**Elastic constant C33, elastic constant C13, shear modulus and bulk modulus: values for crystals that contain barium**

This table collects calculated elastic constant C33, elastic constant C13, shear modulus and bulk modulus for 11 crystals that contain barium. All values come from rigid-ion Morse calculations carried out in LAMMPS.

```
crystal,structure,C33 (GPa),C13 (GPa),shear modulus (GPa),bulk modulus (GPa)
Ba2ZrGeO6,P4/mmm,340,115.57,107.1,181.99
Ba2SrZr3O9,P4/mmm,384,79.12,102.5,180.68
Ba2SrZr3O9,P-3m1,285,127.64,102.6,180.52
BaSrZrSnO6,P4/mmm,326,85.11,97.5,167.52
Ba3Ti2SnO9,P4/mmm,246,119.23,90.8,159.32
Ba2SrSn3O9,P-3m1,279,91.13,91.9,154.20
BaZrFe2O6,R3,215,78.69,69.1,147.04
Ba3Zr2O7,I4/mmm,232,55.36,66.7,131.01
BaSnO3,R-3,147,59.85,44.0,100.26
Ba4SrO5,I4/m,141,18.82,31.0,59.87
Ba3SnO5,I4/mcm,96,40.46,30.5,52.09
```

There is a general tendency for the shear modulus to be higher in crystals with a higher bulk modulus. The tendency does not hold for Ba2SrZr3O9 (P4/mmm) and Ba2SrZr3O9 (P-3m1). With a bulk modulus of 180.68 GPa, Ba2SrZr3O9 (P4/mmm) exceeds Ba2SrZr3O9 (P-3m1) (180.52 GPa), while its shear modulus of 102.5 GPa is lower than the 102.6 GPa of Ba2SrZr3O9 (P-3m1). Splitting the table gives a mean bulk modulus of 164.79 GPa for the 6 crystals that contain zirconium and of 105.15 GPa for all others. Of the crystals listed, Ba2ZrGeO6 has the highest bulk modulus, at 181.99 GPa, and Ba3SnO5 the lowest, at 52.09 GPa.